Maximum zone-centre phonon frequency without LO shift, Debye temperature and bulk modulus of crystals that contain magnesium

This table covers 9 crystals that contain magnesium. For each one it gives the maximum zone-centre phonon frequency without LO shift, Debye temperature and bulk modulus. We calculated these with PBEsol, using VASP.

```
crystal,structure,"max. phonon at Γ, no LO shift (cm⁻¹)",elastic Debye temperature (K),bulk modulus (GPa)
Mg4ZnO5,C2/m,578.0,799.0,165.6
MgCdS2,R3m,335.0,261.4,59.7
Mg2SnSe3,Immm,237.7,302.9,60.7
MgSnN2,I-42d,636.4,471.4,128.9
CaMgTe2,P3m1,244.0,115.4,30.2
K2Mg2SbP,P4mm,301.5,277.3,27.1
MgZnCdO3,P2_1/m,528.5,462.4,156.6
CaMgSi,P4/nmm,314.2,470.2,51.2
Mg4GeSnO8,P2/m,693.6,661.3,143.1
```

The highest Debye temperature belongs to Mg4ZnO5, with 799.0 K. The lowest Debye temperature belongs to CaMgTe2, with 115.4 K. In most cases, a higher Debye temperature goes with a higher bulk modulus. There may be exceptions. Compare MgSnN2 with MgZnCdO3. The Debye temperature is higher for MgSnN2 (471.4 K) than for MgZnCdO3 (462.4 K). But the bulk modulus of MgSnN2 (128.9 GPa) is lower than that of MgZnCdO3 (156.6 GPa). Of the crystals in the table, 3 contain oxygen. On average, their Debye temperature is 640.9 K. For the remaining ones it is 316.4 K. MgZnCdO3 and CaMgSi have almost the same Debye temperature, 462.4 K and 470.2 K. But their bulk modulus is clearly different: 156.6 GPa for MgZnCdO3 and 51.2 GPa for CaMgSi.